The table lists the density and lattice parameter a of 7 crystals of the WC type. All values were calculated with PBE in GPAW 26.7.0.

```
crystal,density (g/cm³),a (Å)
LuZr,8.6,3.36
SiSb,5.6,3.18
ScNb,5.6,3.06
TiS,4.5,3.27
TaSn,8.6,4.85
AuPt,19.3,2.83
ZnAl,4.8,2.81
```

The lattice parameter a ranges from 2.81 Å for ZnAl to 4.85 Å for TaSn. For these crystals, knowing the lattice parameter a does not help to guess the density. AuPt and ZnAl have nearly the same lattice parameter a: 2.83 Å and 2.81 Å. Their densities differ clearly: 19.3 g/cm³ and 4.8 g/cm³. PBE usually gives volumes slightly larger than measured ones. So its densities are slightly too low.